# Computed estimated Vickers hardness and mean nearest-neighbour distance, crystals of space group Cm

I ran SevenNet-l3i5 calculations in SevenNet 0.13.0 for 15 crystals of space group Cm and collected their estimated Vickers hardness and mean nearest-neighbour distance in the table below.

```
crystal,estimated Vickers hardness (GPa),mean nearest-neighbour distance (Å)
Si5Ge3Sn4,3.21,2.50
AlGa2InSbAs3,3.70,2.53
AlGaIn4As5P,3.92,2.56
Al3GaInAs5,4.44,2.50
AlGa4SbAs2P2,4.96,2.44
Al2GaIn5As2P6,5.14,2.49
Ga4In4As3P5,5.27,2.47
AlGa4SbP4,5.44,2.41
InB4Sb5,5.46,2.33
Ga5AsP4,5.61,2.39
AlIn5P6,5.80,2.50
Si7Ge3,6.50,2.38
Ga6PN5,10.12,2.00
Al6PN5,11.96,1.94
B6PN5,29.72,1.59
```

B6PN5 has the highest estimated Vickers hardness in the table, 29.72 GPa, and Si5Ge3Sn4 has the lowest estimated Vickers hardness, 3.21 GPa. On the whole, the mean nearest-neighbour distance is smaller where the estimated Vickers hardness is higher. AlIn5P6 and AlGa4SbAs2P2 go against this. AlIn5P6 has the higher estimated Vickers hardness of the two, 5.80 GPa compared with 4.96 GPa, but its mean nearest-neighbour distance, 2.50 Å, is larger than the 2.44 Å of AlGa4SbAs2P2. I see the same break in the pattern for AlGaIn4As5P compared with Si5Ge3Sn4. AlGaIn4As5P has a higher estimated Vickers hardness, 3.92 GPa to 3.21 GPa, while its mean nearest-neighbour distance (2.56 Å) is larger than that of Si5Ge3Sn4 (2.50 Å). Among the entries, 3 crystals contain nitrogen. Their mean estimated Vickers hardness is 17.27 GPa, while the others average 4.95 GPa.

Calculations of this kind leave open whether all these crystals can be made. Some of them exist only on paper.